The band gaps given here for 7 crystals of space group P2 came from AM05 calculations run in VASP. All crystal structures came from an earlier relaxation with r2SCAN. The column of mean atomic mass was derived from the chemical formula alone and was not calculated.

```
crystal	band gap (eV)	mean atomic mass (u)
YScTa2O8	4.2	52.0
YScTaNbO8	3.7	44.6
Sc2TaNbO8	3.6	41.0
YScNb2O8	3.5	37.3
TaNbGa2O8	3.2	45.1
TaNbBi2O8	2.3	68.3
Al2Ga2AsPN2	0.0	40.9
```

The table showed no evident trend linking the mean atomic mass to the band gap. The largest band gap in the table belonged to YScTa2O8 (4.2 eV), the smallest to Al2Ga2AsPN2 (0.0 eV).

These calculations did not show whether all of these crystals can be made, and some of them exist only on paper.